**Calculated lattice parameter b, lattice parameter a, bulk modulus and shear modulus for crystals of space group Pm that contain sulfur**

Below are 13 crystals of space group Pm that contain sulfur. Their lattice parameter b, lattice parameter a, bulk modulus and shear modulus come from PET-OMAD-S+D3(BJ) calculations carried out in UPET.

| crystal | b (Å) | a (Å) | bulk modulus (GPa) | shear modulus (GPa) |
|---|---|---|---|---|
| ZrHf3Pb4S12 | 3.675 | 8.5534 | 39 | 27.46 |
| Zr3HfPb4S12 | 3.687 | 8.5439 | 41 | 28.56 |
| Bi4Sb4Te6SeS5 | 4.086 | 7.0800 | 48 | 22.24 |
| Bi4Sb4Te6Se3S3 | 4.105 | 7.1127 | 48 | 22.18 |
| Cd2Hg2Te3S | 4.429 | 6.2324 | 49 | 11.80 |
| ZnCd3TeSe2S | 4.206 | 6.8871 | 57 | 15.82 |
| Mg3Cd5S8 | 4.046 | 7.0029 | 63 | 15.42 |
| Mg3ZnCd4S8 | 3.994 | 6.9376 | 64 | 16.69 |
| Mg3Zn2Cd3S8 | 3.945 | 6.8700 | 66 | 18.50 |
| WMoTeSe2S | 3.249 | 5.6128 | 69 | 44.52 |
| Mo4Te2Se5S | 3.270 | 5.6583 | 69 | 43.32 |
| MgZn2CdS4 | 3.872 | 6.6943 | 70 | 22.58 |
| Mo4TeSe4S3 | 3.208 | 5.5493 | 75 | 44.67 |

Crystals with a larger lattice parameter b mostly have a lower shear modulus. For Bi4Sb4Te6SeS5 and Mg3ZnCd4S8, the lattice parameter b is 4.086 Å and 3.994 Å, and the shear modulus is 22.24 GPa and 16.69 GPa. Here the crystal with the larger lattice parameter b has the higher shear modulus, against the tendency. Bi4Sb4Te6Se3S3 and Mg3Cd5S8 form a further exception: Bi4Sb4Te6Se3S3 has the larger lattice parameter b (4.105 Å against 4.046 Å), yet its shear modulus of 22.18 GPa is higher than the 15.42 GPa of Mg3Cd5S8. Averaged over the 3 crystals that contain molybdenum, the shear modulus is 44.17 GPa. For the remaining crystals the mean is 20.12 GPa.